# Computed density of states near the Fermi level and lattice parameter a across crystals of space group P3m1 that contain nitrogen

Listed are 14 crystals of space group P3m1 that contain nitrogen together with their density of states near the Fermi level and lattice parameter a. The numbers come from calculations with rev-vdW-DF2, run in CP2K.

```
crystal	DOS within 0.2 eV of the Fermi level (states/eV per atom)	a (Å)
InBSbN	0.15	3.66
AlGaAsN	0.14	3.62
Al2In2AsN3	0.10	3.54
NbBrN	1.15	3.35
B2SbN	0.24	3.25
TaNF	0.86	3.17
Al2Ga2AsN3	0.14	3.13
HfNbCN	0.16	3.11
HfTaCN	0.19	3.10
AlBPN	0.21	3.06
ZrMoCN	0.73	3.06
InBPN	0.31	2.94
TiMoCN	0.91	2.94
Al2B2AsN3	0.08	2.78
```

Knowing the lattice parameter a of a crystal here tells you little about its density of states near the Fermi level, because the two do not track each other in any clear way. The largest lattice parameter a in the table belongs to InBSbN, at 3.66 Å. At the other end, Al2B2AsN3 has the smallest lattice parameter a, at 2.78 Å.